**Computed volume per atom and formation energy, crystals of space group P6_3/mmc that contain gallium**

Calculated volume per atom and formation energy for 10 crystals of space group P6_3/mmc that contain gallium are tabulated here. Method: PBEsol, program: Quantum ESPRESSO.

| crystal | volume per atom (Å³) | formation energy (eV/atom) |
|---|---|---|
| GaInO3 | 11.547 | -1.7864 |
| Zn2Ga2O5 | 10.930 | -1.6933 |
| GaCuO2 | 10.918 | -1.3830 |
| GaAuO2 | 11.977 | -1.2238 |
| Ga2Cu4O7 | 10.852 | -0.9606 |
| Ti2Ga | 15.575 | -0.4475 |
| GaCuS2 | 18.889 | -0.3933 |
| Ti3Ga | 15.733 | -0.3574 |
| Ti2GaSi | 16.703 | -0.3429 |
| GaCuSe2 | 22.289 | -0.1880 |

Of all entries, GaCuSe2 has the largest volume per atom at 22.289 Å³, while Ga2Cu4O7 has the smallest at 10.852 Å³. As a rule, though not without exceptions, a crystal with a higher formation energy also has a larger volume per atom. Not every pair follows this. For Ga2Cu4O7 the formation energy is -0.9606 eV/atom, for GaInO3 it is -1.7864 eV/atom, yet the volume per atom of Ga2Cu4O7, at 10.852 Å³, is smaller than the 11.547 Å³ of GaInO3. The volume per atom grows steadily down the group: GaCuO2 10.918 Å³, GaCuS2 18.889 Å³, GaCuSe2 22.289 Å³.